For 7 crystals that contain yttrium, the effective hole mass and band gap given here were calculated with SCAN, using VASP 6.6.1. The calculations start from structures that had already been relaxed at the PBEsol level.

```
crystal	structure	hole mass (mₑ)	band gap (eV)
La3Y3TaNbO14	P1	1.93	3.6
YNbO4	P-4m2	1.39	2.1
Y2ScGaN4	R3m	0.64	1.0
YSc2AlN4	P1	0.60	0.8
YSc2AlN4	Pmmm	0.39	0.6
YScN2	R-3m	0.37	0.4
YScN2	Fd-3m	0.36	0.3
```

The effective hole mass ranges from 0.36 mₑ for YScN2 (Fd-3m) to 1.93 mₑ for La3Y3TaNbO14. There is no exception to the rule that the ordering by band gap matches the ordering by effective hole mass here. These results do not indicate whether every crystal listed can be prepared. Some of them have not been made and exist only in calculations.